# Calculated distance to the site's neighbours and change in volume per atom of point defects in crystals that contain zirconium

The distance to the site's neighbours and change in volume per atom of 12 point defects in crystals that contain zirconium were computed with LAK in VASP. The table collects the results.

| crystal | crystal structure | defect | mean distance to neighbours (Å) | change in volume (%) |
|---|---|---|---|---|
| Zr3Ti4N7 | Immm | 25% Sn | 2.3265 | 5.9 |
| Zr2Hf3N5 | R-3m | 20% O | 2.3451 | 0.5 |
| Li2ZrTeO6 | R3 | 12.5% Pb | 2.3704 | 6.9 |
| ZrHf3N4 | Pm-3m | 25% C | 2.2973 | 1.9 |
| Li2ZrRh4Bi | R-3m | 25% Ag | 3.1511 | 9.1 |
| Zr2Hf3C5 | R-3m | 20% N | 2.3680 | -1.4 |
| ZrV2 | cubic Laves | 25% Ti | 3.0544 | -2.5 |
| Zr2HfTiN4 | R3m | 25% Ta | 2.2089 | -1.6 |
| ZrTaNb2N4 | P3m1 | Sb-doped, −2.4% biaxial strain in the (0001) plane, cell of 32 atoms | 2.3451 | 1.2 |
| ZrTiSi4 | F222 | 16.7% Hf | 2.7632 | -0.5 |
| ZrGa3 | I4/mmm | 16.7% Al | 2.9330 | -1.2 |
| ZrN | NiAs type | 25% Hf | 2.2837 | -1.3 |

No clear relation between the distance to the site's neighbours and the change in volume per atom is apparent in these data.